The following table contains densities of states near the Fermi level for 6 crystals of space group P2_1. The values were calculated with FLEUR MaX-R8.1 at the PBE level. Structural relaxation was carried out in advance with PBEsol. The mean atomic mass is not a result of the calculations but follows directly from the formula.

| crystal | DOS within 0.2 eV of the Fermi level (states/eV per atom) | mean atomic mass (u) |
|---|---|---|
| CoNiGe2 | 0.5 | 65.72 |
| Pt2SiGe | 0.3 | 122.72 |
| CoNiSi2 | 0.4 | 43.45 |
| IrRuSi2 | 0.7 | 87.36 |
| CoPtGe2 | 0.5 | 99.82 |
| CoPdGe2 | 0.5 | 77.65 |

The values in the table give no indication of a clear link between the density of states near the Fermi level and the mean atomic mass. The highest density of states near the Fermi level in the table is found for IrRuSi2 (0.7 states/eV per atom), the lowest for Pt2SiGe (0.3 states/eV per atom).